**Crystals of four elements, calculated density and mean nearest-neighbour distance**

Density and mean nearest-neighbour distance were calculated for 7 crystals of four elements with LDA in GPAW 26.7.0 and are collected below.

| crystal | density (g/cm³) | mean nearest-neighbour distance (Å) |
|---|---|---|
| Hf2TeSeS2 (P3m1) | 7.561 | 2.5842 |
| Ba2ScNbO6 (P4/mmm) | 6.303 | 2.1412 |
| HfSnSe3S (P3m1) | 6.752 | 2.6237 |
| Zn2CdCo6Si3 (Cmmm) | 8.551 | 2.3578 |
| TaWMoP3 (P-6) | 10.660 | 2.4442 |
| Ba2ZrSnO6 (P4/mmm) | 6.950 | 2.2184 |
| Ti3Ta3SiGe2 (P-62m) | 10.301 | 2.5544 |

The highest density belongs to TaWMoP3 (10.660 g/cm³) and the lowest to Ba2ScNbO6 (6.303 g/cm³). In this set, mean nearest-neighbour distance does not follow density in any clear way.